# Point defects in crystals that contain mercury: defect formation energy and gap between filled and empty levels

The following table collects calculated values of the defect formation energy and gap between filled and empty levels for 10 point defects in crystals that contain mercury. Each value was obtained with PBE, as implemented in GPAW.

| crystal | crystal structure | defect | defect formation energy (eV) | gap between filled and empty levels (eV) |
|---|---|---|---|---|
| ZnCdHgS3 | P3m1 | Cd-on-Hg antisite, cell of 24 atoms | −1.0 | 0.66 |
| Cs4CdHgTe2 | R-3m | Hg-on-Cd antisite, −2% biaxial strain in the (0001) plane, cell of 32 atoms | −0.6 | 1.67 |
| ZnHgTeSe | R3m | Hg interstitial, cell of 29 atoms | 1.2 | 0.55 |
| Cd5HgTe3S3 | Pm | Te vacancy (site 2 of 3), cell of 23 atoms | 2.3 | 0.45 |
| ZnHg2S3 | P3m1 | Hg interstitial, cell of 25 atoms | 2.3 | 0.17 |
| Cu2HgSiTe4 | I-42m | Si-on-Cu antisite, cell of 32 atoms | 2.4 | 0.00 |
| Cu2HgSnS4 | I-42m | S-on-Sn antisite, cell of 32 atoms | 2.9 | 0.04 |
| Ba2ZnHgO4 | P4/mmm | O vacancy (6-fold site), +2% biaxial strain in the (001) plane, cell of 31 atoms | 3.2 | 0.00 |
| Li2HgI4 | P-42m | Li vacancy, cell of 27 atoms | 3.3 | 0.00 |
| Cs2CdHgF6 | Fm-3m | Cs vacancy, cell of 29 atoms | 5.5 | 0.00 |

Among the 4 entries that contain cadmium, the mean gap between filled and empty levels is 0.69 eV. Among the other entries, it is 0.13 eV. Crystals with a larger gap between filled and empty levels tend to have a lower defect formation energy. The Hg-on-Cd antisite in Cs4CdHgTe2 and the Cd-on-Hg antisite in ZnCdHgS3 run against this tendency. The Hg-on-Cd antisite in Cs4CdHgTe2 has the larger gap between filled and empty levels (1.67 eV against 0.66 eV), yet its defect formation energy is higher (−0.6 eV against −1.0 eV). Only neutral defects are considered. The energies assume that atoms are exchanged with the pure elements.